## Computed volume per atom, Poisson's ratio and Young's modulus for a set of crystals that contain gallium

Listed here are 13 crystals that contain gallium together with their volume per atom, Poisson's ratio and Young's modulus, as calculated in UPET at the PET-OMat-S level.

| crystal | structure | volume per atom (Å³) | Poisson's ratio | Young's modulus (GPa) |
|---|---|---|---|---|
| GaIn2As2P | Immm | 21.6 | 0.3254 | 63 |
| AlGaBiP | Ima2 | 26.7 | 0.2670 | 71 |
| GaSnTe2 | P4/mmm | 29.7 | 0.3237 | 46 |
| AlGaInN3 | P2_1 | 12.6 | 0.2553 | 231 |
| Ga2Cu2SeS3 | C2 | 19.9 | 0.2959 | 87 |
| Sc5Ga2N7 | R-3m | 11.0 | 0.2347 | 311 |
| GaInPt | half-Heusler | 20.6 | 0.3840 | 59 |
| Al2Ga3SbAs4 | R3m | 24.9 | 0.2441 | 91 |
| Ga3InSb4 | I-42m | 31.6 | 0.2569 | 61 |
| Ga3InS6 | R3 | 19.8 | 0.3690 | 60 |
| Ga2AsP | R3m | 22.3 | 0.2329 | 105 |
| Ga3InSb2As2 | Amm2 | 28.4 | 0.2539 | 70 |
| Li2GaPTe | P4/mmm | 20.3 | 0.3190 | 43 |

As a rule, though not always, a higher Poisson's ratio comes with a lower Young's modulus. Ga3InS6 and Li2GaPTe run against this trend. The Poisson's ratio of Ga3InS6 is higher (0.3690 versus 0.3190), while its Young's modulus is higher (60 GPa versus 43 GPa). Likewise, AlGaInN3 has a higher Poisson's ratio than Al2Ga3SbAs4 (0.2553 and 0.2441 respectively), although its Young's modulus, 231 GPa, is higher than the 91 GPa found for Al2Ga3SbAs4. The highest Poisson's ratio here belongs to GaInPt (0.3840), and the lowest to Ga2AsP (0.2329).